This brief covers 15 point defects in crystals that contain calcium. Their maximum gap near the Fermi level and outward shift of the neighbours were calculated with PBE, run in VASP.

| crystal | crystal structure | defect | max. gap near the Fermi level (eV) | mean outward shift of neighbours (Å) |
|---|---|---|---|---|
| CaMgC4 | Cm | C vacancy (site 4 of 4), cell of 23 atoms | 0.5 | -0.81 |
| KCaCO3F | P-6m2 | O vacancy, cell of 27 atoms | 3.2 | -0.25 |
| Ca3PbF8 | Pm-3m | F vacancy, cell of 23 atoms | 3.5 | -0.04 |
| CaLaAlO4 | I4mm | O vacancy (next to 2 Al), cell of 34 atoms | 2.3 | -0.04 |
| Ba3CaNb2O9 | P-3m1 | Ca-on-Ba antisite (site 2 of 2), cell of 30 atoms | 2.8 | -0.01 |
| CaS | R-3m | S vacancy, +1.2% biaxial strain in the (111) plane, cell of 31 atoms | 2.0 | 0.00 |
| CaCd2As2 | P-3m1 | Ca vacancy, cell of 29 atoms | 0.3 | 0.02 |
| Rb2CaMgF6 | Fm-3m | F vacancy, cell of 29 atoms | 4.9 | 0.02 |
| Ca6BiPCl6 | P4/mmm | Cl vacancy (site 2 of 3), cell of 27 atoms | 1.0 | 0.05 |
| Ca4Al6SO12 | I-43m | Al vacancy, cell of 45 atoms | 3.4 | 0.08 |
| CaH2CClO3 | C2/m | Ca vacancy, cell of 31 atoms | 3.6 | 0.10 |
| CaMg2As2 | P-3m1 | Ca-on-Mg antisite, cell of 30 atoms | 1.3 | 0.11 |
| Ca4Al6O13 | I-43m | O vacancy (4-fold site), cell of 45 atoms | 2.7 | 0.13 |
| CaMgH4 | P2_1/m | Ca-on-Mg antisite, cell of 24 atoms | 2.5 | 0.18 |
| Ca2PbO4 | Pbam | Ca vacancy, cell of 27 atoms | 1.4 | 0.19 |

- The outward shift of the neighbours of the Ca vacancy in Ca2PbO4 is the largest in the table, at 0.19 Å, and that of the C vacancy in CaMgC4 the smallest, at -0.81 Å.
- No clear link between the maximum gap near the Fermi level and the outward shift of the neighbours appears in these data.
- Crystals that contain carbon (3 in the table) average -0.32 Å in outward shift of the neighbours, and the rest 0.06 Å.